Band gap and volume per atom for a set of crystals that contain lithium

Listed here are band gap and volume per atom for 17 crystals that contain lithium. They were obtained from calculations with ABINIT at the LDA level.

| crystal | band gap (eV) | volume per atom (Å³) |
|---|---|---|
| Li2SO3 (Cc) | 4.67 | 9.96 |
| Li2SeO3 (Cc) | 3.60 | 10.74 |
| LiMgN (half-Heusler) | 2.47 | 9.81 |
| LiTaO3 (P4/mbm) | 2.44 | 10.88 |
| Li2TaNbO6 (Fm-3m) | 1.99 | 11.80 |
| KLiTaNbO6 (F-43m) | 1.90 | 12.05 |
| Li3As (Fm-3m) | 1.23 | 13.32 |
| LiGaC (half-Heusler) | 1.02 | 9.64 |
| LiZnAs (half-Heusler) | 0.77 | 16.21 |
| NaLi2Bi (Heusler) | 0.33 | 19.65 |
| LiBr2F (P4/mmm) | 0.00 | 20.11 |
| LiScPd2 (P4/mmm) | 0.00 | 14.54 |
| LiGa2Pt (Heusler) | 0.00 | 13.67 |
| SrLi3 (Cu3Au type) | 0.00 | 29.14 |
| LiGa2Ir (Heusler) | 0.00 | 13.21 |
| Li2MgIn (Heusler) | 0.00 | 17.29 |
| LiAl2Pt (Heusler) | 0.00 | 13.37 |

Crystals with a larger volume per atom tend to have a smaller band gap, though not in every case. LiZnAs and LiGa2Ir do not follow this tendency. LiZnAs has the larger volume per atom (16.21 Å³ against 13.21 Å³), but its band gap (0.77 eV) is larger than that of LiGa2Ir (0.00 eV). With almost equal volumes per atom, 9.96 Å³ for Li2SO3 and 9.81 Å³ for LiMgN, the two crystals differ clearly in band gap, at 4.67 eV and 2.47 eV. For the 5 crystals in the table that contain oxygen, the volume per atom averages 11.09 Å³. The remaining crystals average 15.83 Å³. Of the crystals listed, SrLi3 has the largest volume per atom, at 29.14 Å³, and LiGaC the smallest, at 9.64 Å³.

Band gaps calculated with LDA tend to be smaller than measured band gaps.